### Results for crystals that contain oxygen: formation energy and birefringence

For each of 8 crystals that contain oxygen, the formation energy and birefringence were calculated with r2SCAN using the unnamed code and are given in the table below.

| crystal | structure | formation energy (eV/atom) | birefringence, extraordinary less ordinary index |
|---|---|---|---|
| Ba2CuO2F | R-3m | −2.5776 | −0.1358 |
| ZrO2 | P4_2/nmc | −3.7207 | −0.1300 |
| AlSbO3 | R3m | −2.2356 | −0.1152 |
| Li2O | antifluorite | −1.9839 | 0.0000 |
| BaZrO3 | I4/mcm | −3.5995 | 0.0012 |
| Ba2HfO4 | I4/mmm | −3.4224 | 0.0262 |
| SiGeSn2O8 | I-4m2 | −1.9905 | 0.0555 |
| LaVO4 | I4_1/amd | −3.2885 | 0.2064 |

The data give no clear link between the formation energy and the birefringence. The birefringence ranges from -0.1358 for Ba2CuO2F to 0.2064 for LaVO4.